## Crystals of three elements compared by volume per atom, minimum optical phonon frequency, minimum direct gap and density

Listed below are 8 crystals of three elements, each with its volume per atom, minimum optical phonon frequency, minimum direct gap and density, all calculated with optB88-vdW as implemented in CP2K 2026.2.

\begin{tabular}{lrrrrr}
\hline
crystal & structure & volume per atom (Å³) & min. optical phonon at Γ (cm⁻¹) & minimum direct gap (eV) & density (g/cm³) \\
\hline
Sr2ZrO4 & I4/mmm & 15.8 & 79 & 3.385 & 4.97 \\
RbNbO3 & Amm2 & 13.9 & 37 & 3.041 & 5.39 \\
KCaBi & P4/nmm & 40.8 & 55 & 1.185 & 3.91 \\
LiTaTe2 & P6\_3/mmc & 23.2 & 33 & 0.753 & 7.93 \\
ZnCdSe2 & R3m & 26.8 & 50 & 0.472 & 5.20 \\
Si7Ge4Sn3 & Cm & 24.6 & 51 & 0.411 & 4.07 \\
Ge2Bi2Te5 & Cm & 34.8 & -57 & 0.311 & 6.38 \\
Si2Ge3Sn & Imm2 & 24.5 & 63 & 0.190 & 4.44 \\
\hline
\end{tabular}

At the extremes of the table are LiTaTe2, whose density of 7.93 g/cm³ is the highest density listed, and KCaBi, whose density of 3.91 g/cm³ is the lowest density. As a rule, though with some exceptions, the crystals with a higher density are those with a lower minimum optical phonon frequency. One departure concerns Sr2ZrO4 and KCaBi. With a density of 4.97 g/cm³, Sr2ZrO4 exceeds KCaBi (3.91 g/cm³), while its minimum optical phonon frequency, at 79 cm⁻¹, is higher than that of KCaBi, at 55 cm⁻¹.

A negative phonon frequency in the table stands for an imaginary one. It follows that the corresponding structure is not stable in this form.